# Table of degree of spin polarisation near the Fermi level, density of states near the Fermi level and net spin moment per atom for crystals of space group Cm

This table gives degree of spin polarisation near the Fermi level, density of states near the Fermi level and net spin moment per atom for 11 crystals of space group Cm. They were computed in the unnamed plane-wave code at the r2SCAN level. All calculations use crystal structures relaxed previously with PBEsol.

```
crystal	degree of spin polarisation (%)	DOS within 0.2 eV of the Fermi level (states/eV per atom)	net moment per atom (μB)
CrW2MoN4	14.9	0.4	0.309
TaCrN2	12.6	0.5	0.741
Co2Ni3Cu2	67.2	0.9	0.793
InCo2Cu	51.1	0.6	0.807
FeCo2NiB2	66.8	0.7	0.888
Co2CuAg	57.9	0.6	0.893
Co3Ni3Pd4	73.0	1.0	0.955
Co2CuPt	59.6	0.7	1.040
Co3Rh2Ir	20.2	0.9	1.285
Fe4CoNiPt2	59.7	0.7	1.850
Fe3CoNiPd	66.2	0.8	1.872
```

Across the table, the degree of spin polarisation near the Fermi level tends to be higher in crystals whose density of states near the Fermi level is higher. Compare Co3Rh2Ir and FeCo2NiB2: the density of states near the Fermi level is 0.9 states/eV per atom for Co3Rh2Ir and 0.7 states/eV per atom for FeCo2NiB2, while the degree of spin polarisation near the Fermi level is 20.2 % and 66.8 %. So the crystal with the higher density of states near the Fermi level here has the lower degree of spin polarisation near the Fermi level.